## Results for point defects in crystals that contain antimony: change in volume per atom and distance to the site's neighbours

The table below gives the change in volume per atom and distance to the site's neighbours of 15 point defects in crystals that contain antimony, all calculated with PBE+D3(BJ) in VASP.

| crystal | crystal structure | defect | change in volume (%) | mean distance to neighbours (Å) |
|---|---|---|---|---|
| Sb2Te2Se | Cm | 12.5% I | 2.0 | 3.200 |
| Sb2SeSI2 | Pmn2_1 | Pb-doped, cell of 24 atoms | 0.3 | 3.044 |
| Sb2TeSe2 | R3m | Br-doped, +2% biaxial strain in the (0001) plane, cell of 35 atoms | −0.1 | 3.043 |
| In2BiSb | P4mm | Te-doped, cell of 32 atoms | 0.3 | 3.032 |
| Bi3Sb3Te8Se | Cm | As-doped, cell of 30 atoms | −1.4 | 2.986 |
| Sb2Te3 | R-3m | 8.33% As | −3.2 | 2.981 |
| Bi2Sb2Te3Se3 | R3m | Sn-doped, cell of 30 atoms | −1.0 | 2.933 |
| Sb4Te5Se | R-3m | Zn-doped, cell of 30 atoms | −1.7 | 2.896 |
| VSbSe4 | P-6m2 | 25% Cl | 1.1 | 2.877 |
| BiSbTe3 | R-3m | As-doped, cell of 30 atoms | −2.0 | 2.779 |
| SbSBr | Pnma | As-doped, cell of 24 atoms | 0.6 | 2.728 |
| BiSb5Te6 | P3m1 | S-doped, cell of 36 atoms | −1.0 | 2.707 |
| ScSbTe2Se | R3m | 12.5% Cl | −1.4 | 2.660 |
| Sb2S3 | Pnma | 4.17% P | −0.3 | 2.607 |
| NbSbS4 | P3m1 | Ti-doped, cell of 24 atoms | 0.0 | 2.468 |

The change in volume per atom is largest for Sb2Te2Se with 12.5% I, at 2.0 %, and smallest for Sb2Te3 with 8.33% As, at −3.2 %. As far as this table goes, knowing the change in volume per atom of a crystal tells you little about its distance to the site's neighbours.